Results for crystals that contain titanium: density, mean nearest-neighbour distance and formation energy

Using GPAW 26.7.0 at the PBE level, the density, mean nearest-neighbour distance and formation energy were computed for 14 crystals that contain titanium, and the table below reports them. No calculation is needed for the mean atomic mass, since it follows from the formula alone.

```
crystal       structure  density (g/cm³)  mean atomic mass (u)  mean nearest-neighbour distance (Å)  formation energy (eV/atom)
Ti3AlC            Pm-3m            4.153                    37                                 2.26                     -0.6241
TiFeO3              R-3            4.777                    30                                 1.94                     -2.1862
TiSnAs2S2          Imm2            5.173                    63                                 2.53                     -0.4209
Ti2SiGe            P2/m            5.286                    49                                 2.62                     -0.4860
Sr2TiNbO6        P4/mmm            5.332                    41                                 2.15                     -3.0007
ZrTiNb2Si4         Pmmm            5.620                    55                                 2.61                     -0.4485
TiMoC2             R-3m            6.818                    42                                 2.17                     -0.4958
TiNbN2           P4/mmm            6.862                    42                                 2.16                     -1.3493
TiMoH                Cm            6.961                    48                                 1.86                     -0.1321
HfTiCo3Si3Ge         Pm            7.547                    62                                 2.40                     -0.4564
TiTaSi2          P2_1/m            7.802                    71                                 2.50                     -0.6049
Ti2Pt2SiGe          R3m            9.276                    98                                 2.55                     -0.8892
Ti2Ta3C5           C2/m           10.697                    70                                 2.19                     -0.8050
TiCoRuW            P4mm           11.602                    98                                 2.59                     -0.1733
```

- For most pairs of crystals in the table, the one whose density is higher also has the higher mean atomic mass.
- The tendency does not hold for TiNbN2 and TiSnAs2S2. Here the crystal with the higher density is TiNbN2 (6.862 g/cm³ against 5.173 g/cm³), but the mean atomic mass of TiNbN2 (42 u) is lower than that of TiSnAs2S2 (63 u).
- Although its atoms are heavier, TiSnAs2S2 is the less dense of the two because they take up more room, with a volume per atom of 20.4 Å³ against 10.2 Å³ for TiNbN2. Since density is the mean atomic mass divided by the volume per atom, the larger volume accounts for the difference.
- Of the crystals in the table, TiCoRuW has the highest density, at 11.602 g/cm³, and Ti3AlC the lowest density, at 4.153 g/cm³.